We report the minimum direct gaps of 13 crystals of space group Cm, calculated at the HSE03 level with the unnamed plane-wave code. The crystal structures were relaxed beforehand with r2SCAN. The mean atomic mass comes from the formula alone and needs no calculation.

```
crystal      mean atomic mass (u)  minimum direct gap (eV)
Al2B3P2N3                    19.0                      2.2
K2Na2H4SeS3                  25.3                      3.7
Mg3Al2SnO8                   26.7                      4.5
Zn3Al2SnO8                   35.5                      3.4
Y4AlGaN6                     44.7                      2.9
Al2Cd3SnO8                   45.6                      2.3
AlGa2In3N6                   49.6                      1.6
AlGaIn4N6                    53.3                      1.3
AlGa2In3P6                   58.1                      1.8
AlIn6As7                     88.6                      0.5
Al2Ga3InSb6                  92.4                      0.6
In5Sb2AsP2                   95.4                      0.3
AlGa2In3Sb6                 103.5                      0.5
```

The minimum direct gap is largest for Mg3Al2SnO8 (4.5 eV) and smallest for In5Sb2AsP2 (0.3 eV). As a general tendency, the mean atomic mass is lower in crystals whose minimum direct gap is larger. For Zn3Al2SnO8 and Al2B3P2N3 the pattern is reversed: Zn3Al2SnO8 leads in minimum direct gap (3.4 eV against 2.2 eV), yet its mean atomic mass is higher (35.5 u against 19.0 u).